Calculations with the unnamed code at the r2SCAN level supply the gap between filled and empty levels, distance to the site's neighbours and maximum atomic spin moment of the 9 tin-doped crystals assembled in the table.

<table>
<tr><th>crystal</th><th>crystal structure</th><th>defect</th><th>gap between filled and empty levels (eV)</th><th>mean distance to neighbours (Å)</th><th>max. spin moment of an atom (μB)</th></tr>
<tr><td>CaAl2O4</td><td>P2_1/m</td><td>Sn-doped, cell of 28 atoms</td><td>0.486</td><td>2.16</td><td>0.2</td></tr>
<tr><td>VCr2AlO6</td><td>R3</td><td>Sn-doped, cell of 40 atoms</td><td>0.000</td><td>2.05</td><td>2.5</td></tr>
<tr><td>CdSe</td><td>wurtzite</td><td>Sn-doped, cell of 36 atoms</td><td>0.000</td><td>2.80</td><td>0.5</td></tr>
<tr><td>SrAlGaS4</td><td>P4/nbm</td><td>Sn-doped, cell of 28 atoms</td><td>0.457</td><td>2.54</td><td>0.2</td></tr>
<tr><td>Cs2AlAgCl6</td><td>Fm-3m</td><td>Sn-doped, cell of 40 atoms</td><td>0.072</td><td>2.61</td><td>0.2</td></tr>
<tr><td>BeTe</td><td>zinc blende</td><td>Sn-doped, cell of 54 atoms</td><td>0.000</td><td>2.51</td><td>0.3</td></tr>
<tr><td>CrBO3</td><td>R-3c</td><td>Sn-doped, cell of 40 atoms</td><td>0.000</td><td>2.06</td><td>2.6</td></tr>
<tr><td>Sc2AlGaO6</td><td>R3</td><td>Sn-doped, cell of 40 atoms</td><td>0.595</td><td>2.19</td><td>0.2</td></tr>
<tr><td>Al4AsP3</td><td>Amm2</td><td>Sn-doped, cell of 48 atoms</td><td>0.370</td><td>2.61</td><td>0.1</td></tr>
</table>

Those 6 crystals in the table that contain aluminium show a mean gap between filled and empty levels of 0.330 eV, the rest one of 0.000 eV. On the whole, the maximum atomic spin moment and the gap between filled and empty levels move in opposite directions: where the maximum atomic spin moment is larger, the gap between filled and empty levels is usually smaller. A counterexample is provided by Sn-doped Sc2AlGaO6, whose maximum atomic spin moment is larger than that of Sn-doped Al4AsP3 (0.2 μB against 0.1 μB) while its gap between filled and empty levels is larger (0.595 eV against 0.370 eV).